The table lists the electron affinity, band gap and ionisation energy of 15 films that contain antimony, calculated with PBE+D3(BJ) in CP2K 2026.2. All structures had been relaxed with PBEsol prior to these calculations.

```
crystal	crystal structure	film	electron affinity (eV)	band gap (eV)	ionisation energy (eV)
In5Sb2As3(11-20)	R3m	6.6 Å	4.46	0.3	4.8
AlInB2Sb4(010)	Cm	8.1 Å	4.27	0.4	4.7
Al4SbAsP2(11-20)	R3m	10.0 Å	4.61	0.4	5.0
CaCd2Sb2(10-11)	P-3m1	10.6 Å	3.79	0.5	4.3
Al2Ga2SbAs3(11-20)	R3m	10.2 Å	4.37	0.5	4.9
Al2Ga2InSb5(11-20)	R3m	8.8 Å	3.98	0.7	4.7
Ga3Sb2As(100)	I-4m2	4.2 Å	3.98	0.8	4.7
NaSbTeSe(11-20)	R3m	10.6 Å	3.79	0.8	4.6
Al2In3Sb4As(11-20)	R3m	8.9 Å	3.89	0.8	4.7
Al2GaSb2As(100)	Imm2	8.5 Å	4.09	0.8	4.9
In5SbAs3P(11-20)	R3m	8.7 Å	3.95	0.9	4.9
Ga4InSbAs4(11-20)	R3m	8.3 Å	3.78	0.9	4.7
GaInSbP(11-20)	R3m	4.2 Å	3.67	1.5	5.2
In2SbAs(11-20)	P3m1	4.4 Å	3.60	1.5	5.1
KSbO2(001)	C2/c	4.6 Å	2.21	2.3	4.5
```

The data give no consistent trend linking electron affinity to ionisation energy. The ionisation energy ranges from 4.3 eV for CaCd2Sb2(10-11) to 5.2 eV for GaInSbP(11-20).